Using GPAW and revPBE, I worked out the density of states near the Fermi level and Fermi velocity of 7 crystals that contain silver. The results are gathered in the table. Before these calculations, I had relaxed the crystal structures with PBEsol. Unlike the other values, the mean atomic mass comes straight from the chemical formula.

| crystal | DOS within 0.2 eV of the Fermi level (states/eV per atom) | mean Fermi velocity (×10⁵ m/s) | mean atomic mass (u) |
|---|---|---|---|
| AgAu2 (Immm) | 0.257 | 12.3 | 167.27 |
| AgAu (Pmmn) | 0.292 | 10.9 | 152.42 |
| AgW3 (Cmmm) | 0.608 | 5.4 | 164.85 |
| AlCoAg (I4mm) | 0.478 | 4.3 | 64.59 |
| HfTiAg (I4mm) | 0.491 | 4.1 | 111.41 |
| AgRu (Cmmm) | 1.197 | 4.0 | 104.47 |
| Zr2AgPt (P4/mmm) | 1.020 | 3.8 | 121.35 |

If I sort the table by Fermi velocity, AgAu2 comes out on top at 12.3 ×10⁵ m/s and Zr2AgPt at the bottom at 3.8 ×10⁵ m/s. I see a general tendency for the Fermi velocity to be lower when the density of states near the Fermi level is higher. It is a tendency, not a law. The rule does not hold for AgW3 compared with AlCoAg. Its density of states near the Fermi level is higher (0.608 states/eV per atom versus 0.478 states/eV per atom), but its Fermi velocity is higher (5.4 ×10⁵ m/s versus 4.3 ×10⁵ m/s).